**Computed work function and mean nearest-neighbour distance, films that contain aluminium**

Below are 15 films that contain aluminium with their work function and mean nearest-neighbour distance, all calculated with PBE using GPAW 26.7.0.

| crystal | crystal structure | film | work function (eV) | mean nearest-neighbour distance (Å) |
|---|---|---|---|---|
| Ba2Ca3Al5Si5(11-20) | – | 10 Å, Ba at the surface | 3.071 | 2.6915 |
| NaAlGe(100) | P4/nmm | 8.4 Å | 3.252 | 2.7573 |
| TiAl(11-20) | WC type | 10.1 Å | 3.442 | 2.7552 |
| YScAlGe2Sn(100) | – | 10 Å, Sc at the surface | 3.584 | 2.8001 |
| LiAl(110) | Fd-3m | 9.0 Å | 4.075 | 2.7207 |
| Mg2Zr9Al(111) | – | 8 Å, Mg at the surface | 4.083 | 2.9990 |
| Al4CuPt(100) | I422 | 9.2 Å | 4.157 | 2.5197 |
| TiNbAl4(010) | Amm2 | 5.9 Å | 4.221 | 2.7256 |
| AlGeAsSe(110) | P4/mmm | 11.0 Å | 4.257 | 2.5939 |
| Al2Ru(100) | I4/mmm | 7.9 Å | 4.327 | 2.5791 |
| TaNbAl6(010) | C2/m | 7.7 Å | 4.340 | 2.7081 |
| Ti2AlCu3(11-20) | – | 8 Å, Al at the surface | 4.345 | 2.4992 |
| Al3CuAg(11-20) | P3m1 | 8.5 Å | 4.411 | 2.5552 |
| AlCu(100) | C2/m | 12.9 Å | 4.428 | 2.5854 |
| Al2Co3Si(100) | – | 8 Å, Si at the surface | 4.459 | 2.4027 |

At 2.9990 Å, the mean nearest-neighbour distance of Mg2Zr9Al(111) is the largest. At 2.4027 Å, that of Al2Co3Si(100) is the smallest. Where the work function is larger, the mean nearest-neighbour distance tends to be smaller. Mg2Zr9Al(111) and Ba2Ca3Al5Si5(11-20) go against it. Although the work function of Mg2Zr9Al(111) (4.083 eV) is larger than that of Ba2Ca3Al5Si5(11-20) (3.071 eV), its mean nearest-neighbour distance (2.9990 Å) is larger than the 2.6915 Å of Ba2Ca3Al5Si5(11-20).